### Calculated density of states near the Fermi level and Fermi velocity of crystals of four elements

Listed below are 7 crystals of four elements together with their density of states near the Fermi level and Fermi velocity, as calculated with PBEsol in GPAW 26.7.0. These calculations start from structures previously relaxed with rev-vdW-DF2. The mean atomic mass is included for reference. It comes from the formula, not from the calculations.

| crystal | mean atomic mass (u) | DOS within 0.2 eV of the Fermi level (states/eV per atom) | mean Fermi velocity (×10⁵ m/s) |
|---|---|---|---|
| FePdAsCl (Pmm2) | 68.2 | 0.9 | 1.982 |
| CoNiPI (P3m1) | 68.9 | 0.7 | 2.964 |
| FeNiAsCl (Pmm2) | 56.2 | 1.0 | 1.634 |
| SnPbSbF (Amm2) | 116.7 | 0.4 | 6.128 |
| SnPbPF (Amm2) | 94.0 | 0.2 | 4.980 |
| CoNiAsI (P3m1) | 79.9 | 0.9 | 3.130 |
| CoNiSbI (P3m1) | 91.6 | 0.8 | 2.280 |

On the whole, the mean atomic mass is higher in crystals whose Fermi velocity is higher, although not in every case. A counterexample is provided by CoNiPI and CoNiSbI. With a Fermi velocity of 2.964 ×10⁵ m/s, CoNiPI lies above CoNiSbI at 2.280 ×10⁵ m/s, but its mean atomic mass, at 68.9 u, is lower than the 91.6 u found for CoNiSbI. No simple group trend appears in CoNiPI 2.964 ×10⁵ m/s, CoNiAsI 3.130 ×10⁵ m/s, CoNiSbI 2.280 ×10⁵ m/s: as one element moves down its group, the Fermi velocity does not change monotonically. Of the crystals in the table, SnPbSbF has the highest Fermi velocity, at 6.128 ×10⁵ m/s, and FeNiAsCl the lowest, at 1.634 ×10⁵ m/s.